## Minimum direct gaps for a set of crystals of space group P-1

For 10 crystals of space group P-1, the table gives the minimum direct gaps as calculated with PBE in GPAW. The mean atomic mass comes from the formula alone, not from the calculations.

```json
[
  {"crystal": "MnP4", "minimum direct gap (eV)": 0.6, "mean atomic mass (u)": 35.8},
  {"crystal": "BiSbAs2O10", "minimum direct gap (eV)": 1.1, "mean atomic mass (u)": 45.8},
  {"crystal": "RuP4", "minimum direct gap (eV)": 1.3, "mean atomic mass (u)": 45.0},
  {"crystal": "SiGe2SnO8", "minimum direct gap (eV)": 1.5, "mean atomic mass (u)": 35.0},
  {"crystal": "ZrSiGe2O8", "minimum direct gap (eV)": 2.1, "mean atomic mass (u)": 32.7},
  {"crystal": "HfSiGe2O8", "minimum direct gap (eV)": 2.1, "mean atomic mass (u)": 40.0},
  {"crystal": "Rb4SnO4", "minimum direct gap (eV)": 2.3, "mean atomic mass (u)": 58.3},
  {"crystal": "Bi3SbO7", "minimum direct gap (eV)": 2.3, "mean atomic mass (u)": 78.2},
  {"crystal": "TaBi3O7", "minimum direct gap (eV)": 2.6, "mean atomic mass (u)": 83.6},
  {"crystal": "SrAs2H4O8", "minimum direct gap (eV)": 3.9, "mean atomic mass (u)": 24.6}
]
```

The minimum direct gap does not follow the mean atomic mass in any evident way in this table. The minimum direct gap ranges from 0.6 eV for MnP4 to 3.9 eV for SrAs2H4O8.

Calculations of this kind do not show whether all of these crystals can be made. Some of them exist only on paper.